For 13 films that contain indium I calculated the band gap, density of states near the Fermi level, work function and surface energy with LDA, using VASP. The results are in the table.

```
crystal          crystal structure    film  band gap (eV)  DOS within 0.2 eV of the Fermi level (states/eV per atom)  work function (eV)  surface energy (J/m²)
GaInSb2(11-20)                 R3m   6.6 Å          0.000                                                       0.09                 4.8                   0.58
InAu3(001)                    Pmmn  10.2 Å          0.000                                                       0.35                 5.0                   0.86
GaInTe2(11-20)                R-3m   8.3 Å          0.000                                                       0.36                 4.8                   0.39
InPd2As(100)                Pmn2_1   5.3 Å          0.000                                                       0.43                 4.7                   1.28
In3Ni2(0001)                 P-3m1  10.5 Å          0.000                                                       0.45                 4.4                   1.30
InSb(010)                     Pmmn  17.5 Å          0.000                                                       0.47                 4.4                   0.47
MgAl2InSi2(100)             Pmn2_1   4.0 Å          0.000                                                       0.50                 4.6                   0.85
InPt2As(100)                Pmn2_1   3.7 Å          0.000                                                       0.64                 4.6                   1.02
InIrBi(110)           half-Heusler   6.8 Å          0.000                                                       0.65                 4.6                   0.97
InNi(10-10)                 P6/mmm   5.9 Å          0.000                                                       0.68                 4.5                   1.60
InNiCu(11-20)                 P3m1   4.2 Å          0.000                                                       0.69                 4.7                   1.34
InPd3(111)              Cu3Au type   6.8 Å          0.000                                                       0.82                 5.1                   1.50
Ti2InAg(110)                  P4mm   9.3 Å          0.000                                                       1.23                 4.4                   1.44
```

On the whole, the surface energy is higher where the density of states near the Fermi level is higher. I note InSb(010) against InAu3(001) as an exception: the density of states near the Fermi level is 0.47 states/eV per atom vs. 0.35 states/eV per atom, so the density of states near the Fermi level of InSb(010) is higher, while its surface energy, 0.47 J/m², is lower than the 0.86 J/m² I get for InAu3(001). I see the same break in the pattern for MgAl2InSi2(100) compared with InPd2As(100). MgAl2InSi2(100) has a higher density of states near the Fermi level, 0.50 states/eV per atom to 0.43 states/eV per atom, while its surface energy (0.85 J/m²) is lower than that of InPd2As(100) (1.28 J/m²). I get the highest surface energy for InNi(10-10), at 1.60 J/m², and the lowest surface energy for GaInTe2(11-20), at 0.39 J/m². Among the entries, 3 crystals contain nickel. Their mean surface energy is 1.41 J/m², while the others average 0.94 J/m².